## Crystals that contain gallium: calculated band gap and mean nearest-neighbour distance

This table gives band gap and mean nearest-neighbour distance for 11 crystals that contain gallium. The values are not measured. They were calculated with PW91, using Quantum ESPRESSO. Only the mean atomic mass does not come from the calculations. It is computed from the formula.

| crystal | structure | band gap (eV) | mean atomic mass (u) | mean nearest-neighbour distance (Å) |
|---|---|---|---|---|
| LaGa2 | P6/mmm | 0.00 | 92.8 | 2.780 |
| LiGa | Fd-3m | 0.00 | 38.3 | 2.713 |
| Li2GaAu | F-43m | 0.00 | 70.1 | 2.702 |
| Li3Ga2 | R-3m | 0.00 | 32.1 | 2.677 |
| GaInAs2 | P3m1 | 0.00 | 83.6 | 2.541 |
| Al4GaP5 | I-4m2 | 1.63 | 33.3 | 2.384 |
| AgGaS2 | I-42d | 0.87 | 60.4 | 2.379 |
| Ti2GaC | P6_3/mmc | 0.00 | 44.4 | 2.294 |
| GaInN2 | R-3m | 0.39 | 53.1 | 2.214 |
| GaInN2 | P3m1 | 0.23 | 53.1 | 2.015 |
| GaN | wurtzite | 1.74 | 41.9 | 1.966 |

The table shows a tendency for the band gap to decrease as the mean nearest-neighbour distance increases. Some crystals do not fit this tendency. Al4GaP5 and GaInN2 (P3m1) do not follow this tendency. Al4GaP5 has the larger mean nearest-neighbour distance (2.384 Å against 2.015 Å), but its band gap is larger (1.63 eV against 0.23 eV). Of all crystals in the table, LaGa2 has the largest mean nearest-neighbour distance and GaN the smallest.